Calculated band gaps of crystals that contain gold

Listed below are the band gaps of 9 crystals that contain gold, as calculated in PySCF 2.15.1 with HSE06. The calculations were performed on crystal structures that had first been relaxed with PBEsol. The mean atomic mass listed in the table is not a result of the calculations but follows directly from the chemical formula.

| crystal | band gap (eV) | mean atomic mass (u) |
|---|---|---|
| AuI (zinc blende) | 0.23 | 162 |
| AuI (wurtzite) | 0.27 | 162 |
| K4AgAuSb2 (C2/m) | 1.40 | 88 |
| ScAuSn (half-Heusler) | 0.58 | 120 |
| Au4BrN (P-43m) | 1.85 | 147 |
| ScAuSi (half-Heusler) | 0.96 | 90 |
| AgAuS (Cmcm) | 0.83 | 112 |
| ScAuGe (half-Heusler) | 0.81 | 105 |
| BaAuBi (P6_3/mmc) | 0.00 | 181 |

- The largest band gap in the table belongs to Au4BrN, at 1.85 eV, while the smallest is that of BaAuBi, at 0.00 eV.
- In most cases, a higher mean atomic mass is accompanied by a smaller band gap.
- Au4BrN departs from this tendency: its mean atomic mass is higher than that of ScAuGe (147 u against 105 u), yet its band gap is larger (1.85 eV against 0.81 eV).